Minimum optical phonon frequency and density for a set of crystals that contain aluminium

For 10 crystals that contain aluminium, the minimum optical phonon frequency and density were calculated with rVV10, using VASP 6.6.1. The values are given in the table below.

| crystal | structure | min. optical phonon at Γ (cm⁻¹) | density (g/cm³) |
|---|---|---|---|
| YAlN2 | P4/mmm | -315.5 | 4.787 |
| Al2Cd2Se5 | P-3m1 | 33.1 | 4.856 |
| Mg2Al2Se5 | P-3m1 | 35.6 | 3.814 |
| Ca2Al2Se5 | P-3m1 | 37.5 | 3.659 |
| Al2SbAs | R3m | 58.3 | 3.815 |
| ScAlN2 | P4/mmm | 104.8 | 4.011 |
| AlGa | P4/mmm | 119.0 | 4.538 |
| Al4Ni3Rh | P4/mmm | 123.6 | 6.343 |
| Al4Ni3Ru | P4/mmm | 152.2 | 6.327 |
| TiAl3 | I4/mmm | 197.6 | 3.373 |

The minimum optical phonon frequency and the density do not appear to be related in any clear way here. In this set, the minimum optical phonon frequency is highest for TiAl3 and lowest for YAlN2, with values of 197.6 cm⁻¹ and -315.5 cm⁻¹. Negative values in the phonon table denote imaginary frequencies. Such frequencies indicate that the structure is not stable in this form.